Here I have collected minimum direct gap, ionisation energy and surface energy for 8 films with (110) faces. All values were calculated with LDA, using SIESTA 5.4.2.

| crystal | crystal structure | film | minimum direct gap (eV) | ionisation energy (eV) | surface energy (J/m²) |
|---|---|---|---|---|---|
| CaTe(110) | rock salt | 20.0 Å | 1.302 | 4.2 | 0.83 |
| MgO(110) | rock salt | 9.0 Å | 2.116 | 4.6 | 2.71 |
| Pb2SeS(110) | P4/mmm | 8.9 Å | 0.609 | 4.4 | 0.44 |
| SnO2(110) | rutile | 10.1 Å | 0.608 | 7.5 | 1.41 |
| LiTeH(110) | Pmc2_1 | 7.4 Å | 2.568 | 5.2 | 0.23 |
| InAlN2(110) | I-42d | 6.6 Å | 1.451 | 5.4 | 2.20 |
| ZnTe(110) | zinc blende | 8.7 Å | 2.079 | 5.4 | 0.47 |
| ScInN2(110) | P4/mmm | 9.2 Å | 0.647 | 4.0 | 1.23 |

MgO(110) has the highest surface energy here, at 2.71 J/m², and LiTeH(110) the lowest, at 0.23 J/m². Knowing the surface energy of a crystal here says little about its ionisation energy. Among the 3 crystals that contain tellurium, the mean surface energy is 0.51 J/m², compared with 1.60 J/m² for the remaining ones.